All entries are calculated values: the electron affinity, minimum direct gap and ionisation energy of 11 films with (100) faces, computed with WC using GPAW. All values refer to crystal structures that had been relaxed with r2SCAN in an earlier step.

```
crystal,crystal structure,film,electron affinity (eV),minimum direct gap (eV),ionisation energy (eV)
TiO2(100),rutile,6.9 Å,5.614,2.142,7.76
SiGeO4(100),Cmmm,15.2 Å,5.269,2.661,7.93
TiWO5(100),Pmn2_1,7.6 Å,4.977,2.262,7.05
GaTlSe2(100),I4/mcm,11.9 Å,4.938,0.656,5.59
Ag2S3(100),Fdd2,12.0 Å,4.432,1.016,5.42
In2AgAsSe2(100),I-4m2,4.3 Å,4.323,0.281,4.60
Al2InSb3(100),I-4m2,11.1 Å,4.197,0.893,4.73
Al4InSb4P(100),I-4,19.2 Å,4.194,0.728,4.85
Cd2TeSe(100),P4/nmm,8.3 Å,3.876,0.981,4.86
Sr2TiSnO6(100),I4/m,11.2 Å,3.674,2.675,6.34
BaMgSi(100),P4/nmm,4.6 Å,1.576,0.553,1.99
```

The electron affinity ranges from 1.576 eV for BaMgSi(100) to 5.614 eV for TiO2(100). Electron affinity and ionisation energy are positively correlated in this set: crystals whose electron affinity is larger mostly have a higher ionisation energy. The trend does not hold for In2AgAsSe2(100) and Sr2TiSnO6(100). Although the electron affinity of In2AgAsSe2(100), 4.323 eV, is larger than that of Sr2TiSnO6(100), 3.674 eV, the ionisation energy of In2AgAsSe2(100) (4.60 eV) is lower than that of Sr2TiSnO6(100) (6.34 eV).